### Table of band gap and volume per atom for crystals that contain sodium

Values of band gap and volume per atom for 18 crystals that contain sodium. They were calculated in ABINIT with PBEsol. Unlike the other columns, the mean atomic mass is derived from the formula.

| crystal | structure | band gap (eV) | volume per atom (Å³) | mean atomic mass (u) |
|---|---|---|---|---|
| NaYSe2 | R-3m | 1.7 | 25.00 | 67 |
| NaTa2AgO6 | Amm2 | 2.2 | 12.22 | 59 |
| RbNaTa2O6 | Amm2 | 2.3 | 12.59 | 57 |
| BaNaZrBiO6 | F-43m | 1.3 | 14.39 | 56 |
| Na2TaNbO6 | Fm-3m | 1.9 | 12.23 | 42 |
| NaMgAs | P4/nmm | 1.0 | 22.82 | 41 |
| Na2ScAgF6 | Fm-3m | 1.9 | 16.24 | 31 |
| Na2ScCuF6 | Fm-3m | 0.0 | 14.15 | 27 |
| NaSi | rock salt | 0.0 | 24.22 | 26 |
| NaSi | C2/c | 1.1 | 23.17 | 26 |
| Na5Mg | P-62m | 0.0 | 33.02 | 23 |
| NaClO3 | P2_1/m | 5.1 | 14.03 | 21 |
| Na3LiAl4O8 | C2 | 3.8 | 12.11 | 19 |
| NaLiAl2O4 | C222_1 | 4.1 | 11.57 | 18 |
| NaMgBO3 | C2/c | 3.7 | 9.97 | 18 |
| Na5Li3O4 | P-43m | 2.7 | 12.04 | 17 |
| NaLi2N3O6 | Imm2 | 2.1 | 11.22 | 15 |
| Na3Li5O4 | P-43m | 3.4 | 10.49 | 14 |

The largest volume per atom is that of Na5Mg, at 33.02 Å³. The smallest volume per atom is that of NaMgBO3, at 9.97 Å³. The volume per atom mostly runs against the band gap. A larger band gap tends to mean a smaller volume per atom. NaClO3 goes against this: its band gap is larger than that of NaLi2N3O6 (5.1 eV against 2.1 eV), yet its volume per atom is larger (14.03 Å³ against 11.22 Å³). The 11 crystals that contain oxygen have a mean volume per atom of 12.08 Å³. The others have a mean volume per atom of 22.66 Å³. Whether each crystal can be made is not shown by calculations like these. Some may exist only on paper.